### A data brief on crystals that contain arsenic: density, elastic constant C13 and minimum optical phonon frequency

The density, elastic constant C13 and minimum optical phonon frequency shown for the following 12 crystals that contain arsenic were obtained by calculation, with MACE-MPA-0 as the method and MACE as the code.

| crystal | density (g/cm³) | C13 (GPa) | min. optical phonon at Γ (cm⁻¹) |
|---|---|---|---|
| Ca3BAsO3 (P6_3/mmc) | 3.13 | 22 | 68.87 |
| LiTlSnAs2 (P-4m2) | 5.11 | 22 | 41.54 |
| Zn3BiAs2P (P-6m2) | 5.00 | 11 | -44.92 |
| LaGeAs (I-4m2) | 6.52 | 53 | 35.87 |
| Ga3SbAs4 (P3m1) | 5.02 | 33 | 12.78 |
| AlGa2BAs2N2 (P3m1) | 4.95 | 63 | 54.75 |
| HfGaNi2As (I4mm) | 9.95 | 135 | 77.98 |
| Al2Ga3Bi2As3 (R3m) | 5.45 | 30 | 28.37 |
| Mg4As2Se (P-6m2) | 2.78 | 21 | -30.85 |
| Hg2AsBr (R-3m) | 8.60 | 34 | -46.05 |
| InCd2AsO2 (I4/mmm) | 6.81 | 73 | -71.47 |
| SrZn2SbAs (P3m1) | 5.41 | 31 | 52.93 |

In most cases, a crystal whose elastic constant C13 is higher also has a higher density. For AlGa2BAs2N2 and Al2Ga3Bi2As3, the relation is reversed. The elastic constant C13 of AlGa2BAs2N2 is higher (63 GPa against 30 GPa), but its density is lower (4.95 g/cm³ against 5.45 g/cm³). Of the crystals listed, 4 contain gallium. Their mean elastic constant C13 is 65 GPa, compared with 33 GPa for the others. Of all entries, Zn3BiAs2P shows the lowest elastic constant C13, 11 GPa, while HfGaNi2As shows the highest, 135 GPa. The phonon frequencies below follow the usual convention, in which an imaginary frequency is written as a negative number. Any such value means the structure is not stable in this form.